Calculated density and mean nearest-neighbour distance of crystals of space group I4/mmm that contain oxygen

Calculated values of density and mean nearest-neighbour distance are given below for 8 crystals of space group I4/mmm that contain oxygen. All calculations used PET-OMAD-S and were run in UPET 0.3.1.

```
crystal,density (g/cm³),mean nearest-neighbour distance (Å)
SiO2,1.883,1.6109
Li3SbO4,4.684,2.0145
Sr3Ti2O7,5.124,2.0995
Mg2CdO3,5.325,2.1137
Sr3Mo2O7,5.943,2.1202
Sr2HfO4,6.627,2.1458
Zr2HfO6,7.858,2.1840
Hf2TiO6,9.124,2.1356
```

The mean nearest-neighbour distance ranges from 1.6109 Å for SiO2 to 2.1840 Å for Zr2HfO6. There is a general tendency for the mean nearest-neighbour distance to be larger where the density is higher. Compare Hf2TiO6 with Sr2HfO4: density 9.124 g/cm³ against 6.627 g/cm³, mean nearest-neighbour distance 2.1356 Å against 2.1458 Å. Here the higher density comes with a smaller mean nearest-neighbour distance, contrary to the tendency.